Work function and density of states near the Fermi level of films with (111) faces

The table lists the work function and density of states near the Fermi level of 6 films with (111) faces. All values were calculated with optB86b-vdW in VASP 6.6.1. All structures had been relaxed with PBE before these calculations.

| crystal | crystal structure | film | work function (eV) | DOS within 0.2 eV of the Fermi level (states/eV per atom) |
|---|---|---|---|---|
| W(111) | – | 7 Å, W at the surface | 4.508 | 0.953 |
| Ti3H4F2(111) | – | 8 Å, F at the surface | 4.268 | 0.630 |
| MnZn3(111) | Cu3Au type | 8.8 Å | 4.555 | 0.626 |
| HfRh3(111) | Cu3Au type | 4.5 Å | 4.769 | 1.230 |
| Ti3H4Cl2(111) | – | 8 Å, Cl at the surface | 3.983 | 0.425 |
| TiH2(111) | – | 8 Å, H at the surface | 4.345 | 0.761 |

Ordering the crystals by rising density of states near the Fermi level puts them roughly in order of rising work function too. TiH2(111) and MnZn3(111) run the other way. The density of states near the Fermi level of TiH2(111), at 0.761 states/eV per atom, is higher than the 0.626 states/eV per atom of MnZn3(111), yet the work function of TiH2(111) is smaller, at 4.345 eV against 4.555 eV. By density of states near the Fermi level, HfRh3(111) comes out on top with 1.230 states/eV per atom and Ti3H4Cl2(111) at the bottom with 0.425 states/eV per atom. In the table, 3 crystals contain titanium. Their mean density of states near the Fermi level is 0.605 states/eV per atom, compared with 0.936 states/eV per atom for the rest.